### Calculated band gap and surface energy of films that contain arsenic

Calculations with PBE in VASP give the band gap and surface energy of the 13 films that contain arsenic listed here.

```
crystal,crystal structure,film,band gap (eV),surface energy (J/m²)
RuAs4(010),P2_1/c,7.6 Å,0.00,1.09
Al2Ga3As5(11-20),R3m,4.1 Å,1.72,0.49
GaIn2Sb2As(11-20),P3m1,9.0 Å,0.75,0.36
MnCoAs2(100),Pmn2_1,5.2 Å,0.00,1.16
In3Sb2As(100),I-4m2,4.6 Å,0.86,0.31
As2Te2S(010),C2/m,3.9 Å,0.98,0.10
K2NaAlAs2(010),Ibam,7.6 Å,0.64,0.15
Sc2Ta2GaAs(110),F222,11.4 Å,0.00,1.71
AlGaInAs3(11-20),P3m1,10.4 Å,0.91,0.52
Ga2AsP(110),C2/m,7.6 Å,0.00,0.75
Al4SbAs2P(11-20),P3m1,4.1 Å,1.84,0.49
Zn2As3I(001),C2/c,15.4 Å,0.00,0.65
Al2GaAs3(010),Imm2,6.1 Å,0.34,0.77
```

Crystals with a higher surface energy tend to have a smaller band gap. The trend does not hold everywhere. Compared with K2NaAlAs2(010), Al2Ga3As5(11-20) has a higher surface energy (0.49 J/m² against 0.15 J/m²), but its band gap is larger (1.72 eV against 0.64 eV). Likewise, the band gap of Al4SbAs2P(11-20) is larger than that of In3Sb2As(100) (1.84 eV and 0.86 eV), even though Al4SbAs2P(11-20) has a higher surface energy (0.49 J/m² and 0.31 J/m²).